# Distance to the site's neighbours and change in volume per atom for a set of point defects in crystals that contain gallium

Below are distance to the site's neighbours and change in volume per atom of 7 point defects in crystals that contain gallium. They come from PBEsol+D3(BJ) calculations run in SIESTA.

| crystal | crystal structure | defect | mean distance to neighbours (Å) | change in volume (%) |
|---|---|---|---|---|
| GaInTeSe | R3m | 14.3% I, −1.5% biaxial strain in the (0001) plane | 2.820 | 0.220 |
| GaInSe2 | Pmn2_1 | 25% Pb | 2.887 | 0.959 |
| AlGa3InAs5 | Imm2 | 10% Si | 2.396 | -0.377 |
| Ga2AsN | P3m1 | 25% Ge | 2.410 | -1.013 |
| GaInSb2 | P3m1 | 5.56% Te | 2.827 | 1.143 |
| Al3Ga4SbAs6 | I-4m2 | 16.7% C | 2.114 | -8.336 |
| AlGa2Sb2As | Cmc2_1 | 12.5% Te | 2.715 | 0.940 |

Sorting by the distance to the site's neighbours roughly sorts the crystals by the change in volume per atom as well, in the same direction. GaInTeSe with 14.3% I and AlGa2Sb2As with 12.5% Te go against the tendency. The distance to the site's neighbours is larger for GaInTeSe with 14.3% I, at 2.820 Å against 2.715 Å. Its change in volume per atom is still smaller, at 0.220 % against 0.940 %. Averaged over the 4 crystals that contain arsenic, the distance to the site's neighbours is 2.409 Å. The remaining crystals give 2.845 Å. The largest distance to the site's neighbours belongs to GaInSe2 with 25% Pb. The smallest belongs to Al3Ga4SbAs6 with 16.7% C.